Table: electron affinity and band gap of films with (010) faces

You'll find 17 films with (010) faces listed below together with their electron affinity and band gap, each calculated with PBE0@PBE using GPAW 26.7.0. I should mention that the crystal structures were relaxed beforehand with PBEsol, not with the method used here.

| crystal | crystal structure | film | electron affinity (eV) | band gap (eV) |
|---|---|---|---|---|
| LaYO3(010) | P2_1/m | 5.6 Å | 0.79 | 4.60 |
| CaH2(010) | Pnma | 3.5 Å | 0.83 | 5.32 |
| TaAlO4(010) | Pbcn | 5.6 Å | 2.09 | 7.07 |
| ZrS2(010) | P2_1/c | 9.5 Å | 2.53 | 2.43 |
| CaZnF4(010) | Cmmm | 14.1 Å | 2.60 | 7.68 |
| Si2Ge3Sn(010) | Imm2 | 6.1 Å, H-capped | 2.61 | 2.33 |
| LiGaS2(010) | Pna2_1 | 7.9 Å | 2.72 | 4.79 |
| MgZnO2(010) | Cm | 4.9 Å | 2.83 | 4.65 |
| InI(010) | Cmcm | 18.7 Å | 2.83 | 2.24 |
| Zn2SeS(010) | Cm | 7.8 Å | 2.87 | 4.19 |
| SiGe(010) | Ama2 | 11.1 Å, H-capped | 3.08 | 2.38 |
| YIn2N3(010) | Immm | 7.2 Å | 3.08 | 1.93 |
| ZnSb(010) | Pbca | 11.5 Å | 3.57 | 1.44 |
| Ga3AsP2(010) | Cm | 17.5 Å | 3.59 | 2.29 |
| LiAsSe2(010) | Cc | 10.8 Å | 3.82 | 2.09 |
| GaInN2(010) | Cm | 5.0 Å | 4.19 | 2.36 |
| Ga5SbAs2P2(010) | Cm | 6.0 Å | 4.28 | 1.47 |

If you compare two crystals, the one with the larger electron affinity usually has the smaller band gap. GaInN2(010) goes against this: its electron affinity is larger than that of YIn2N3(010) (4.19 eV against 3.08 eV), yet its band gap is larger (2.36 eV against 1.93 eV). The mean electron affinity is 3.90 eV for the 3 crystals that contain arsenic and 2.62 eV for all the others.